Calculated values of lattice parameter a and net spin moment per atom are reported here for 9 crystals with the cubic perovskite structure. All calculations used PBEsol as implemented in GPAW.

```
crystal,a (Å),net moment per atom (μB)
CsNiF3,4.144,0.0
VPbO3,3.855,0.1
LaCoO3,3.789,0.3
CsTiCl3,5.000,0.4
NiHgF3,4.005,0.4
KCoF3,4.035,0.6
BaFeO3,3.907,0.7
KCrH3,3.839,0.8
KFeF3,4.093,0.8
```

Mean net spin moment per atom: 0.7 μB for the 3 crystals that contain potassium, 0.3 μB for the remaining ones. No clear relation between net spin moment per atom and lattice parameter a is seen in this table.